For this part of the report we calculated the mean nearest-neighbour distance and density of 8 crystals that contain aluminium using PBE in CP2K 2026.2, and the results are collected in the table. The mean atomic mass in the table is not a calculated result, since it follows directly from the formula.

| crystal | structure | mean atomic mass (u) | mean nearest-neighbour distance (Å) | density (g/cm³) |
|---|---|---|---|---|
| La2Al8Mo | P4/mmm | 53.6 | 2.90 | 4.17 |
| Li3Al2Bi2 | C2/m | 70.4 | 2.85 | 4.90 |
| Al5NiW2 | P4/mmm | 70.2 | 2.66 | 7.98 |
| AlGaSbAs | Pm | 73.3 | 2.55 | 4.52 |
| Al5NiRh2 | Pmm2 | 49.9 | 2.52 | 5.81 |
| Sc2AlC2 | I4/mmm | 28.2 | 2.08 | 3.40 |
| AlGa5N6 | P3m1 | 38.3 | 1.95 | 5.44 |
| ScAlCu2O4 | P-3m1 | 32.9 | 1.91 | 4.66 |

La2Al8Mo comes out with the largest mean nearest-neighbour distance in the table, 2.90 Å, while ScAlCu2O4 has the smallest, 1.91 Å. Most of the time, the crystals whose mean nearest-neighbour distance is larger are also the ones whose mean atomic mass is higher. La2Al8Mo and AlGaSbAs depart from this pattern. The mean nearest-neighbour distance is larger for La2Al8Mo (2.90 Å) than for AlGaSbAs (2.55 Å), yet the mean atomic mass of La2Al8Mo, at 53.6 u, is lower than the 73.3 u found for AlGaSbAs. The mean nearest-neighbour distance is almost the same for AlGaSbAs (2.55 Å) and Al5NiRh2 (2.52 Å), while the mean atomic mass differs clearly: 73.3 u against 49.9 u.